Calculated effective hole mass, Grüneisen parameter and transverse speed of sound (method PBEsol, code VASP) are tabulated for 12 crystals of space group Cm.

| crystal | hole mass (mₑ) | Grüneisen parameter at 300 K | transverse speed of sound (km/s) |
|---|---|---|---|
| Mg4Te3Se | 0.50 | 0.3 | 1.8 |
| Cd4Se3S | 0.19 | 0.3 | 1.7 |
| Cd3HgS4 | 0.22 | 0.3 | 1.7 |
| Cd4TeS3 | 0.22 | 0.4 | 1.7 |
| Cd2TeSe | 0.13 | 0.4 | 1.6 |
| Cd2TeS | 0.20 | 0.4 | 1.6 |
| MgZnSe2 | 0.36 | 0.5 | 2.1 |
| Al2GaAs2P | 0.22 | 0.5 | 3.3 |
| Mg3ZnO4 | 2.15 | 0.6 | 3.5 |
| B6Sb5As | 0.21 | 0.8 | 3.9 |
| Ca2MgCd3Sb4 | 0.15 | 1.3 | 2.0 |
| Na2In2SeS3 | 0.75 | 1.5 | 2.6 |

Across the table, transverse speed of sound and Grüneisen parameter largely rise together. Mg4Te3Se and Cd2TeSe do not follow this: Mg4Te3Se has the higher transverse speed of sound (1.8 km/s against 1.6 km/s), but its Grüneisen parameter is smaller (0.3 against 0.4).